Calculated change in volume per atom and substitution energy of point defects in crystals that contain carbon

This table summarizes calculated values of change in volume per atom and substitution energy for 12 point defects in crystals that contain carbon. Each value comes from MACE-MPA-0, as implemented in MACE 0.3.16.

```
crystal   crystal structure                                                               defect  change in volume (%)  substitution energy (eV)
Si7C                  P-43m                                            N-doped, cell of 32 atoms                  -1.9                    -0.743
HfSi4C5                 I-4                                            N-doped, cell of 40 atoms                  -0.6                    -1.869
Ti2CS              P6_3/mmc                                            N-doped, cell of 32 atoms                  -0.5                    -1.397
TiTaC2                 R-3m                                            N-doped, cell of 28 atoms                  -0.3                    -1.306
TiNbC                  P3m1                                           Ta-doped, cell of 27 atoms                  -0.1                    -0.110
Nb4PC2S               P-6m2  B-doped, +2.4% biaxial strain in the (0001) plane, cell of 32 atoms                   0.1                    -0.502
Zr3CN                   R3c                                            O-doped, cell of 30 atoms                   0.2                    -1.652
CaMgC2N4               C2/m                                           Na-doped, cell of 32 atoms                   1.0                     2.458
WMo2C3                P-6m2                                           Nb-doped, cell of 24 atoms                   1.1                    -0.239
SnGeSiC              P6_3mc                                           In-doped, cell of 32 atoms                   1.1                     0.938
MoSi3C4                  Cm                                           Ga-doped, cell of 32 atoms                   1.3                     1.251
Hf4C3N                 R-3m                                            P-doped, cell of 32 atoms                   2.2                     1.061
```

In most cases, a crystal with a larger change in volume per atom than another also has a higher substitution energy. An example of an exception is provided by O-doped Zr3CN and N-doped Si7C. The change in volume per atom is larger for O-doped Zr3CN (0.2 %) than for N-doped Si7C (-1.9 %), but the substitution energy is lower for O-doped Zr3CN, at -1.652 eV against -0.743 eV. The 3 crystals that contain nitrogen have a mean change in volume per atom of 1.1 %, compared with 0.0 % for the rest. Of all entries, P-doped Hf4C3N shows the largest change in volume per atom and N-doped Si7C the smallest.